Computed gap between filled and empty levels and maximum atomic spin moment for point defects in crystals that contain phosphorus

All entries are calculated values: the gap between filled and empty levels and maximum atomic spin moment of 15 point defects in crystals that contain phosphorus, computed with r2SCAN using VASP. All values refer to crystal structures that had been relaxed with PBE in an earlier step.

| crystal | crystal structure | defect | gap between filled and empty levels (eV) | max. spin moment of an atom (μB) |
|---|---|---|---|---|
| MgSiP2 | I-42d | Si-on-P antisite, cell of 32 atoms | 0.80 | 0.21 |
| Ge2AsP | – | 16.7% Si, sheet | 0.74 | 0.23 |
| LiCdPO4 | C2 | Tl-doped, +1.6% biaxial strain in the (110) plane, cell of 35 atoms | 0.53 | 0.31 |
| Li5PCl2 | P2/m | Mg-doped, cell of 32 atoms | 0.46 | 0.11 |
| B5AsP2N2 | Cm | As vacancy, cell of 39 atoms | 0.34 | 0.29 |
| Al3As2P | Cm | P interstitial, cell of 37 atoms | 0.25 | 0.16 |
| Al5GaAs4P2 | Cm | As interstitial, cell of 37 atoms | 0.24 | 0.21 |
| AlInP2 | R3m | Pb-doped, cell of 28 atoms | 0.16 | 0.15 |
| BPO4 | I-4 | Sn-doped, cell of 30 atoms | 0.02 | 0.15 |
| Cs2Rb2PCl | R-3m | Se-doped, cell of 24 atoms | 0.00 | 0.12 |
| Al2PN | R3m | 7.69% Ge | 0.00 | 0.15 |
| Li3PS4 | Fmm2 | Si-doped, −0.75% biaxial strain in the (110) plane, cell of 32 atoms | 0.00 | 0.10 |
| GaIn2B3P3N3 | P31m | P interstitial, cell of 37 atoms | 0.00 | 0.20 |
| Al4AsP3 | P-4m2 | As vacancy, +1.5% biaxial strain in the (001) plane, cell of 31 atoms | 0.00 | 0.06 |
| Li3PO4 | Pmn2_1 | Sn-doped, cell of 32 atoms | 0.00 | 0.15 |

The largest maximum atomic spin moment in the table belongs to Tl-doped LiCdPO4 (0.31 μB), the smallest maximum atomic spin moment to the As vacancy in Al4AsP3 (0.06 μB). Maximum atomic spin moment and gap between filled and empty levels are positively correlated in this set: crystals whose maximum atomic spin moment is larger mostly have a larger gap between filled and empty levels. The P interstitial in GaIn2B3P3N3 and Mg-doped Li5PCl2 run counter to this tendency. With 0.20 μB, the P interstitial in GaIn2B3P3N3 has a larger maximum atomic spin moment than Mg-doped Li5PCl2 with 0.11 μB, but a smaller gap between filled and empty levels: 0.00 eV compared with 0.46 eV.